## Computed values for crystals of space group P2/m: bulk modulus and Young's modulus

The following table gives calculated values for 8 crystals of space group P2/m: the bulk modulus and Young's modulus, obtained with PET-OMat-S+D3(BJ) in UPET 0.3.1.

```
crystal      bulk modulus (GPa)  Young's modulus (GPa)
NaLaMg4P4                    58                     94
ZrSnS4                       40                     57
Bi2Sb2Te5Se                  39                     45
ZrSnSe2S2                    36                     52
Ga4TeSe2S                    30                     43
MgZnCl4                      26                     35
MgCdCl4                      21                     26
CaCdI4                       15                     19
```

As a tendency, a higher Young's modulus goes with a higher bulk modulus. A few crystals may depart from it. Compare ZrSnSe2S2 with Bi2Sb2Te5Se: the Young's modulus is higher for ZrSnSe2S2 (52 GPa) than for Bi2Sb2Te5Se (45 GPa), while the bulk modulus of ZrSnSe2S2 (36 GPa) is lower than that of Bi2Sb2Te5Se (39 GPa). This is an exception to the tendency.